# Crystals that contain antimony, calculated band gap, formation energy and mean nearest-neighbour distance

For 13 crystals that contain antimony, we calculated the band gap, formation energy and mean nearest-neighbour distance with PBE+D3(BJ), using the unnamed code. The results are collected in the table below. Unlike the other columns, the mean atomic mass is simply worked out from the formula.

```
crystal	structure	band gap (eV)	formation energy (eV/atom)	mean atomic mass (u)	mean nearest-neighbour distance (Å)
ZnPtSb3	I4mm	0.0	0.0239	125.1	2.806
Bi4Sb2Te9	Cm	0.2	-0.1943	148.5	3.065
NbSbC2	R3m	0.3	0.6743	59.7	2.093
SbAs3Te3Se3	Pm	0.0	-0.0711	96.6	2.718
SbI3Cl5F3	P1	1.3	-0.9999	61.4	2.249
Sb2Br3Cl3	Pm	2.9	-0.8451	73.7	2.747
BiSb3TeSe4S	Cm	0.3	-0.2478	105.0	2.681
TaSbF8	P2/m	2.4	-2.6988	45.5	1.956
TaSbH8	Pmmm	0.0	0.3199	31.1	1.694
Bi3SbTe6	C2/m	0.2	-0.2054	151.4	3.056
AlB5Sb6	Amm2	0.0	0.8998	67.6	2.179
AgBiSbI	R3m	0.0	-0.1737	141.4	2.974
BiSbTe2Se	P2_1/m	0.1	-0.2189	133.0	2.902
```

As a rule, the mean atomic mass tends to be higher where the mean nearest-neighbour distance is larger. Compare Sb2Br3Cl3 and BiSb3TeSe4S: Sb2Br3Cl3 has a larger mean nearest-neighbour distance, 2.747 Å against 2.681 Å, and still its mean atomic mass of 73.7 u is lower than the 105.0 u of BiSb3TeSe4S. At the top of the range in mean nearest-neighbour distance sits Bi4Sb2Te9 with 3.065 Å, and at the bottom TaSbH8 with 1.694 Å. Calculations of this kind do not show whether all of these crystals can be made, and some of them exist only on paper.